# Volume per atom, elastic constant C44 and formation energy calculated for crystals of space group Pm-3

The table below gives the volume per atom, elastic constant C44 and formation energy for 12 crystals of space group Pm-3. All values were obtained from SevenNet-l3i5 calculations carried out in SevenNet.

| crystal | volume per atom (Å³) | C44 (GPa) | formation energy (eV/atom) |
|---|---|---|---|
| Ta6HgSn | 18.85 | 19.46 | 0.0709 |
| V6NiSn | 14.00 | 45.30 | -0.0621 |
| Ta6AuPd | 17.90 | 20.82 | -0.0666 |
| Mn6FeNi | 11.30 | 69.06 | -0.0154 |
| V6NiSi | 12.79 | 60.55 | -0.3167 |
| Ta6InSn | 18.97 | 25.50 | 0.0383 |
| Ta6AlSi | 17.16 | 54.47 | -0.1993 |
| Ta6AgAu | 18.15 | 20.24 | 0.1229 |
| Mn6AlSi | 11.35 | 67.78 | -0.3114 |
| V6NiGe | 13.17 | 52.00 | -0.2432 |
| Ta6FeNi | 16.78 | 50.12 | -0.0250 |
| V6FePd | 13.24 | 60.42 | -0.1507 |

Among the crystals considered, Ta6AgAu has the highest formation energy (0.1229 eV/atom), whereas V6NiSi has the lowest formation energy (-0.3167 eV/atom). For the majority of entries, a crystal whose formation energy is higher than that of another has a lower elastic constant C44. Comparing Mn6FeNi and V6NiGe shows a deviation from this behaviour, since Mn6FeNi combines a higher formation energy (-0.0154 eV/atom against -0.2432 eV/atom) with an elastic constant C44 that is higher (69.06 GPa against 52.00 GPa).